The table lists the gap between filled and empty levels and distance to the site's neighbours of 15 vanadium-doped crystals, calculated with PBEsol in the unnamed code.

<table>
<tr><th>crystal</th><th>crystal structure</th><th>defect</th><th>gap between filled and empty levels (eV)</th><th>mean distance to neighbours (Å)</th></tr>
<tr><td>CaMo2PbO8</td><td>I-4</td><td>V-doped, cell of 24 atoms</td><td>0.00</td><td>1.730</td></tr>
<tr><td>GeO2</td><td>rutile</td><td>V-doped, cell of 24 atoms</td><td>0.55</td><td>1.910</td></tr>
<tr><td>MoO3</td><td>P2_1/c</td><td>V-doped, cell of 32 atoms</td><td>0.00</td><td>1.910</td></tr>
<tr><td>BaSr2Ti3O9</td><td>P-3m1</td><td>V-doped, cell of 30 atoms</td><td>0.00</td><td>1.913</td></tr>
<tr><td>ScNbO4</td><td>P2/c</td><td>V-doped, cell of 48 atoms</td><td>2.65</td><td>1.918</td></tr>
<tr><td>BaSrTi2O6</td><td>R3m</td><td>V-doped, cell of 40 atoms</td><td>0.00</td><td>1.925</td></tr>
<tr><td>ZrHfSi2O8</td><td>Cm</td><td>V-doped, cell of 36 atoms</td><td>0.46</td><td>1.941</td></tr>
<tr><td>TiZnO3</td><td>R-3</td><td>V-doped, cell of 40 atoms</td><td>0.00</td><td>1.941</td></tr>
<tr><td>Sr2SnO4</td><td>Cmce</td><td>V-doped, cell of 28 atoms</td><td>0.18</td><td>1.945</td></tr>
<tr><td>GaN</td><td>zinc blende</td><td>V-doped, cell of 32 atoms</td><td>0.00</td><td>1.950</td></tr>
<tr><td>LiNbO2</td><td>P6_3/mmc</td><td>V-doped, cell of 32 atoms</td><td>1.36</td><td>2.066</td></tr>
<tr><td>Zr2HfTiO8</td><td>I-42m</td><td>V-doped, cell of 60 atoms</td><td>0.65</td><td>2.091</td></tr>
<tr><td>BeAg2SnS4</td><td>I-4</td><td>V-doped, cell of 32 atoms</td><td>0.00</td><td>2.225</td></tr>
<tr><td>CdGeP2</td><td>I-42d</td><td>V-doped, cell of 32 atoms</td><td>0.00</td><td>2.282</td></tr>
<tr><td>Ag2WSe4</td><td>–</td><td>V-doped, sheet, cell of 28 atoms</td><td>0.00</td><td>2.313</td></tr>
</table>

No consistent trend links the gap between filled and empty levels to the distance to the site's neighbours across these crystals. Crystals that contain oxygen, 11 in total, average 1.935 Å in distance to the site's neighbours, compared with 2.192 Å for the remaining ones. Of the crystals in the table, V-doped Ag2WSe4 has the largest distance to the site's neighbours, at 2.313 Å, and V-doped CaMo2PbO8 has the smallest distance to the site's neighbours, at 1.730 Å.